### Crystals that contain chromium: computed Fermi velocity, maximum atomic spin moment and density of states near the Fermi level

The Fermi velocity, maximum atomic spin moment and density of states near the Fermi level of 12 crystals that contain chromium, calculated at the r2SCAN+rVV10 level with VASP 6.6.1, are listed in the table. The geometries used here were obtained from an earlier relaxation with PBE.

| crystal | structure | mean Fermi velocity (×10⁵ m/s) | max. spin moment of an atom (μB) | DOS within 0.2 eV of the Fermi level (states/eV per atom) |
|---|---|---|---|---|
| Cr2SbP | P-6m2 | 4.835 | 3.15 | 0.4 |
| MnCrBi2 | P-3m1 | 7.137 | 3.98 | 0.3 |
| Cr2BiP | P-6m2 | 4.082 | 3.37 | 0.5 |
| Cr2AsP | P-6m2 | 4.497 | 2.87 | 0.5 |
| CrWSiN | Pmm2 | 2.936 | 1.67 | 0.5 |
| CrAuSe2 | P-3m1 | 4.123 | 3.37 | 0.2 |
| CrSb | NiAs type | 5.045 | 3.27 | 0.4 |
| TiCrN2 | P3m1 | 3.553 | 2.67 | 0.6 |
| TiCrCN | R3m | 3.790 | 2.54 | 0.4 |
| CrTe | rock salt | 7.781 | 3.95 | 0.4 |
| MnCrSb2 | P-3m1 | 5.713 | 3.69 | 0.4 |
| CrAuTe2 | P-3m1 | 5.385 | 3.58 | 0.3 |

Crystals with a larger maximum atomic spin moment tend to show a higher Fermi velocity as well. This tendency is not followed by Cr2BiP and Cr2SbP. Although the maximum atomic spin moment of Cr2BiP is larger (3.37 μB against 3.15 μB), its Fermi velocity of 4.082 ×10⁵ m/s is lower than the 4.835 ×10⁵ m/s of Cr2SbP. For the series Cr2AsP 2.87 μB, Cr2SbP 3.15 μB, Cr2BiP 3.37 μB, obtained by moving one element down its group, each step is accompanied by an increase in maximum atomic spin moment. The maximum atomic spin moments range from 1.67 μB for CrWSiN to 3.98 μB for MnCrBi2. Averaged over the 3 crystals that contain nitrogen, the maximum atomic spin moment amounts to 2.29 μB. The average over the rest of the table is 3.47 μB.